### Volume per atom and density for a set of crystals of space group Cmme

For 9 crystals of space group Cmme, the volume per atom and density were calculated with PET-OMAD-S, using UPET 0.3.1, and are given in the following table. The mean atomic mass given in the table is not a result of the calculations but follows directly from the chemical formula.

```
crystal  volume per atom (Å³)  mean atomic mass (u)  density (g/cm³)
TaW                    16.603                   182            18.24
AgAuO                  17.072                   107            10.40
Al2CuIr                13.226                    77             9.72
TaWSi4                 13.872                    80             9.52
CuAgO                  14.838                    62             6.99
ZrMoSi4                14.740                    50             5.62
Zn3AsP                 18.817                    60             5.33
Mg3SbP                 24.365                    45             3.08
LiMg                   20.238                    16             1.28
```

A higher density goes, as a rule, with a higher mean atomic mass. The tendency does not hold for Al2CuIr and TaWSi4. With a density of 9.72 g/cm³, Al2CuIr exceeds TaWSi4 (9.52 g/cm³), but the mean atomic mass of Al2CuIr, 77 u, is lower than that of TaWSi4, 80 u. With respect to the density, the extremes are TaW at 18.24 g/cm³ and LiMg at 1.28 g/cm³.